Here are 11 crystals that contain cadmium, each with its band gap, mean nearest-neighbour distance and density as calculated using r2SCAN in the unnamed plane-wave code.

| crystal | structure | band gap (eV) | mean nearest-neighbour distance (Å) | density (g/cm³) |
|---|---|---|---|---|
| Na2CdSi | F-43m | 0.000 | 2.98 | 3.8 |
| Cd2PCl | R3m | 0.000 | 2.54 | 4.3 |
| ZnCd3S4 | I-42m | 1.731 | 2.42 | 4.6 |
| Mg2CdWTe6 | Imm2 | 0.000 | 2.68 | 4.8 |
| Zn4Cd2TeSe2S3 | Cm | 0.863 | 2.43 | 5.0 |
| MgCd5Se6 | P3m1 | 1.305 | 2.64 | 5.2 |
| Cd2Ge2As3P | C2 | 0.376 | 2.44 | 5.3 |
| BaCd2As2 | P-3m1 | 0.720 | 2.87 | 6.1 |
| ZnCd2Hg3Te3S3 | Cm | 0.000 | 2.54 | 6.5 |
| Zn2CdSb2 | P-3m1 | 0.000 | 2.80 | 6.7 |
| Li2Cd2Pd3Pt9 | Fmm2 | 0.000 | 2.73 | 15.9 |

Knowing the density of a crystal in this table tells one little about its mean nearest-neighbour distance. For density, Li2Cd2Pd3Pt9 sits at the upper end of the table with 15.9 g/cm³ and Na2CdSi at the lower end with 3.8 g/cm³.